**Density and volume per atom of crystals that contain tellurium**

Here we look at 9 crystals that contain tellurium. For each one, the density and volume per atom were computed with optB88-vdW, using CP2K, and the results are collected in the table.

| crystal | density (g/cm³) | volume per atom (Å³) |
|---|---|---|
| AlAgTe2 (I-42d) | 5.09 | 31.8 |
| ZnTe (zinc blende) | 5.34 | 30.0 |
| GeSb2Te3Se (R3m) | 5.86 | 31.5 |
| Zn3HgTe4 (P3m1) | 5.91 | 31.8 |
| Bi3SbTe2Se2S2 (Cm) | 6.54 | 31.1 |
| Hf4TeSe2S5 (Cm) | 6.62 | 24.2 |
| W3SnTe2Se6 (P-6m2) | 8.00 | 24.2 |
| TaPtTe2Se2 (P2/m) | 8.06 | 27.1 |
| ReW3Te6Se2 (Pm) | 8.72 | 26.4 |

As a rough rule, crystals with a larger volume per atom tend to have a lower density. Zn3HgTe4 and ZnTe run against this tendency. Zn3HgTe4 has the larger volume per atom of the two (31.8 Å³ and 30.0 Å³), while its density is higher (5.91 g/cm³ and 5.34 g/cm³).

Why is Zn3HgTe4 denser than ZnTe when its atoms take up more room? The answer is atomic mass: the average atom in Zn3HgTe4 weighs 113 u, while in ZnTe it weighs 96 u. Scanning the density column, you will find the largest value for ReW3Te6Se2, at 8.72 g/cm³, and the smallest for AlAgTe2, at 5.09 g/cm³.